The table that follows reports the band gap, electron affinity and ionisation energy of 14 films that contain aluminium, each calculated with PBEsol in VASP 6.6.1.

| crystal | crystal structure | film | band gap (eV) | electron affinity (eV) | ionisation energy (eV) |
|---|---|---|---|---|---|
| Al2GaP2N(100) | Imm2 | 9.0 Å | 0.818 | 4.4 | 5.212 |
| AlGaInN3(11-20) | P3m1 | 9.8 Å | 1.033 | 4.3 | 5.382 |
| AlGa3In2As6(10-10) | P31m | 18.4 Å | 0.680 | 4.2 | 4.872 |
| Al4GaSb5(100) | Imm2 | 8.7 Å | 0.627 | 4.2 | 4.815 |
| AlGa3Sb4(010) | Cm | 10.8 Å | 0.440 | 4.1 | 4.590 |
| AlAuTe2(11-20) | P3m1 | 8.8 Å | 1.114 | 4.1 | 5.239 |
| AlIn2Sb2As(100) | Imm2 | 8.8 Å | 0.791 | 3.9 | 4.736 |
| Al3GaSb4(11-20) | R3m | 4.4 Å | 1.285 | 3.8 | 5.075 |
| AlGa2SbAs2(100) | Pmn2_1 | 4.1 Å | 1.433 | 3.8 | 5.209 |
| GaAlN2(110) | P4/mmm | 10.3 Å | 0.663 | 3.7 | 4.391 |
| BaAl2Te4(100) | I422 | 16.9 Å | 1.673 | 3.7 | 5.390 |
| Al3In2As4P(010) | Imm2 | 4.1 Å | 1.593 | 3.7 | 5.290 |
| CaAlInO4(11-20) | R3m | 5.1 Å | 1.748 | 3.4 | 5.110 |
| AlBN2(010) | Pmc2_1 | 15.0 Å | 2.076 | 3.2 | 5.302 |

The band gap and the electron affinity largely run against each other, so a larger band gap mostly comes with a smaller electron affinity. Compare AlAuTe2(11-20) with GaAlN2(110). The band gap is larger for AlAuTe2(11-20) (1.114 eV against 0.663 eV), but the electron affinity of AlAuTe2(11-20) is larger (4.1 eV against 3.7 eV). Among these crystals, Al2GaP2N(100) has the largest electron affinity at 4.4 eV, while AlBN2(010) has the smallest at 3.2 eV.